### Crystals that contain calcium, with calculated maximum atomic spin moments

The table listed the maximum atomic spin moments of 8 crystals that contain calcium, calculated with r2SCAN in VASP. Structural relaxation had been carried out earlier with a different method, PBE+U. The mean atomic mass listed for each crystal followed from its formula and was not computed.

```
crystal       structure  max. spin moment of an atom (μB)  mean atomic mass (u)
Na2Ca2V3O10      I4/mmm                               0.2                  25.8
Ca2V2CrO9          P2_1                               1.0                  27.0
Ca3VCoO6           C2/c                               2.6                  29.6
Ca2CoAsO6          C2/m                               3.0                  31.0
CaMn3Co4O12        Im-3                               3.8                  31.6
Ca2FeSbO6        P2_1/m                               4.1                  35.4
Ca2MnInO5          Ima2                               3.8                  36.7
Ca2Mn2Bi6O13         Pm                               4.6                  71.8
```

The table showed a tendency for crystals of higher mean atomic mass to have a larger maximum atomic spin moment. An exception was Ca2MnInO5: its mean atomic mass of 36.7 u was higher than the 35.4 u of Ca2FeSbO6, yet its maximum atomic spin moment, 3.8 μB, was smaller than that of Ca2FeSbO6, 4.1 μB. The largest maximum atomic spin moment was calculated for Ca2Mn2Bi6O13, at 4.6 μB, and the smallest maximum atomic spin moment for Na2Ca2V3O10, at 0.2 μB. The 3 crystals that contain vanadium had a mean maximum atomic spin moment of 1.3 μB, the others a mean of 3.9 μB.

Whether every one of these crystals can be made was not shown by these calculations. Some of them exist only on paper.